**Properties of crystals of space group I4/mmm: longitudinal speed of sound, elastic constant C11 and elastic constant C13**

The table lists the longitudinal speed of sound, elastic constant C11 and elastic constant C13 of 13 crystals of space group I4/mmm, as calculated with PET-OMAD-S in UPET 0.3.1.

| crystal | longitudinal speed of sound (km/s) | C11 (GPa) | C13 (GPa) |
|---|---|---|---|
| YSc2N3 | 8.70 | 377.8 | 80.4 |
| Sc2InN3 | 7.77 | 381.7 | 120.3 |
| Ga3InN4 | 6.94 | 301.2 | 157.3 |
| Hf2TiN3 | 6.42 | 480.2 | 116.6 |
| CaRu2P2 | 5.84 | 285.3 | 62.8 |
| CaRu2As2 | 4.92 | 205.4 | 65.1 |
| V4W3 | 4.78 | 326.0 | 163.8 |
| LuPd2Si2 | 4.59 | 171.4 | 123.0 |
| Ba3In2Cl2O5 | 4.38 | 130.4 | 38.8 |
| BaCaPd4Sb4 | 3.67 | 101.2 | 51.5 |
| K3BrCl2 | 3.51 | 28.1 | 5.9 |
| SrZn2Ag2 | 3.37 | 87.2 | 57.4 |
| Hg5Te4Se | 2.73 | 78.4 | 27.9 |

The elastic constant C11 is highest for Hf2TiN3 and lowest for K3BrCl2, with values of 480.2 GPa and 28.1 GPa respectively. Where the longitudinal speed of sound is higher, the elastic constant C11 is usually higher too. One exception is given by YSc2N3 and Hf2TiN3, with values of longitudinal speed of sound of 8.70 km/s and 6.42 km/s and values of elastic constant C11 of 377.8 GPa and 480.2 GPa. Here the crystal with the higher longitudinal speed of sound, YSc2N3, has the lower elastic constant C11. Averaged over the 4 crystals that contain nitrogen, the elastic constant C11 is 385.2 GPa. The remaining crystals average 157.0 GPa.